Listed are 17 crystals that contain oxygen together with their volume per atom, lattice thermal conductivity at 300 K and density. The values were calculated in UPET with PET-OMat-S. No calculation enters the mean atomic mass, which is determined by the formula of each crystal.

```
crystal     structure  volume per atom (Å³)  mean atomic mass (u)  lattice thermal conductivity at 300 K (W/(m K))  density (g/cm³)
AlInCdO4          R3m                  12.7                  45.5                                              9.1              5.9
Mg3Cd2O5         R-3m                  11.2                  37.8                                              6.2              5.6
Si2N2O         Cmc2_1                  12.2                  20.0                                             70.7              2.7
Ba2HfTiO6        P4mm                  14.1                  59.7                                              5.9              7.0
CaGeO3           R-3c                  14.9                  32.1                                              4.7              3.6
HfO2           Pca2_1                  11.2                  70.2                                              8.2             10.4
Ba2ZnWO6        Fm-3m                  14.1                  62.0                                              3.3              7.3
GaIn2Cu3O6       C2/m                  13.2                  48.8                                             11.9              6.1
Mg2GeO4        spinel                  10.4                  26.5                                             29.4              4.2
ZrHf3O8          P2/m                  12.8                  62.9                                             12.5              8.2
Ba2ZrGeO6       Fm-3m                  13.7                  53.5                                              7.5              6.5
ZrO2           P2_1/c                  12.0                  41.1                                              8.4              5.7
YBi2IO4        P4/mmm                  18.9                  87.2                                              4.5              7.7
YVO4         I4_1/amd                  13.8                  34.0                                              7.0              4.1
BiVO4        I4_1/amd                  14.9                  54.0                                              1.9              6.0
SiO2           P3_121                  13.3                  20.0                                              5.6              2.5
Ba2MgTeO6       Fm-3m                  14.0                  52.3                                              5.4              6.2
```

With 70.7 W/(m K), Si2N2O shows the highest lattice thermal conductivity at 300 K of the set, while BiVO4, with 1.9 W/(m K), shows the lowest. The lattice thermal conductivity at 300 K and the volume per atom tend to move in opposite directions: where the lattice thermal conductivity at 300 K is higher, the volume per atom is mostly smaller. GaIn2Cu3O6 and Mg3Cd2O5 illustrate that the relation is not strict: GaIn2Cu3O6 has the higher lattice thermal conductivity at 300 K of the two (11.9 W/(m K) against 6.2 W/(m K)), yet the larger volume per atom (13.2 Å³ against 11.2 Å³).